**Elastic constant C11, elastic constant C13 and bulk modulus of crystals of space group P4/mmm that contain platinum**

The following table contains calculated values of the elastic constant C11, elastic constant C13 and bulk modulus for 17 crystals of space group P4/mmm that contain platinum. The calculations were carried out in UPET with PET-OMat-S.

| crystal | C11 (GPa) | C13 (GPa) | bulk modulus (GPa) |
|---|---|---|---|
| Mn3Fe4Pt | 155 | 134.3 | 142 |
| Al2CoPt | 185 | 163.4 | 174 |
| Al6CoNi4Pt | 205 | 143.9 | 165 |
| FeCo6Pt | 206 | 106.1 | 140 |
| Fe4Ni2PdPt | 211 | 125.1 | 162 |
| AlInPt5 | 223 | 152.2 | 175 |
| Mn3Ni8Pt | 243 | 133.7 | 169 |
| Fe3Co2Pt | 260 | 162.3 | 189 |
| FeNi6Pt | 265 | 155.5 | 193 |
| Co2Ni5Pt | 269 | 147.0 | 185 |
| Fe5Ni4Pt | 277 | 81.0 | 118 |
| Ta6PdPt | 283 | 172.4 | 202 |
| Fe3Pd2Pt | 286 | 124.2 | 154 |
| PdPt | 295 | 181.8 | 204 |
| MgPt2W | 330 | 130.9 | 170 |
| Mn2Co5Pt | 369 | 101.7 | 157 |
| FePt | 505 | 181.6 | 251 |

For most entries, a higher bulk modulus is accompanied by a higher elastic constant C13. Fe4Ni2PdPt and Mn3Fe4Pt run against this tendency. Although Fe4Ni2PdPt has the higher bulk modulus (162 GPa, compared with 142 GPa for Mn3Fe4Pt), its elastic constant C13 of 125.1 GPa is lower than the 134.3 GPa of Mn3Fe4Pt. The highest bulk modulus in the table is found for FePt (251 GPa), the lowest for Fe5Ni4Pt (118 GPa).